Crystals of three elements: degree of spin polarisation near the Fermi level, Fermi velocity and net spin moment per atom

The table lists the degree of spin polarisation near the Fermi level, Fermi velocity and net spin moment per atom of 7 crystals of three elements, calculated with TPSS in VASP. Structure relaxation was done separately, with PBE, before these calculations. The column for mean atomic mass is derived from the formula alone.

```
crystal  structure  degree of spin polarisation (%)  mean Fermi velocity (×10⁵ m/s)  mean atomic mass (u)  net moment per atom (μB)
TiAlP2       P-4m2                               72                             2.3                  34.2                      0.23
TiAlAs2      P-4m2                               89                             2.1                  56.2                      0.25
PrCuO2        R-3m                              100                             0.6                  59.1                      0.50
VNi2Sn     Heusler                               49                             2.0                  71.8                      0.15
TiAlSb2      P-4m2                               97                             1.7                  79.6                      0.25
FePdRh2       P4mm                                8                             2.8                  92.0                      0.72
TaVGe2        R-3m                               42                             2.2                  94.3                      0.28
```

Crystals with a higher Fermi velocity tend to have a lower degree of spin polarisation near the Fermi level. TiAlP2 and VNi2Sn do not follow this: TiAlP2 has the higher Fermi velocity (2.3 ×10⁵ m/s against 2.0 ×10⁵ m/s), but its degree of spin polarisation near the Fermi level is higher (72 % against 49 %). FePdRh2 marks the upper end of the Fermi velocity range with 2.8 ×10⁵ m/s, and PrCuO2 the lower end with 0.6 ×10⁵ m/s.